The table lists effective hole mass and band gap for 6 crystals that contain molybdenum, calculated with r2SCAN+D3(BJ) in GPAW. Mean atomic mass is not a calculated result. It follows from the formula.

| crystal | structure | hole mass (mₑ) | band gap (eV) | mean atomic mass (u) |
|---|---|---|---|---|
| W3MoTe2S6 | Pm | 0.9 | 0.73 | 91.3 |
| Mo4Te3SeS4 | Pm | 1.2 | 0.86 | 81.2 |
| Mo4Se7S | Pm | 0.9 | 0.92 | 80.7 |
| WMo3Se2S6 | Pm | 0.8 | 0.96 | 68.5 |
| W2Mo2Se7S | Pm | 0.9 | 0.99 | 95.4 |
| WMoS4 | Pmmn | 0.7 | 1.01 | 68.0 |

The table shows effective hole mass falling as band gap rises. Crystals with a larger band gap mostly have a smaller effective hole mass. Mo4Te3SeS4 and W3MoTe2S6 break the pattern. Band gap: 0.86 eV for Mo4Te3SeS4, 0.73 eV for W3MoTe2S6. Effective hole mass: 1.2 mₑ for Mo4Te3SeS4, 0.9 mₑ for W3MoTe2S6, so the effective hole mass of Mo4Te3SeS4 is larger.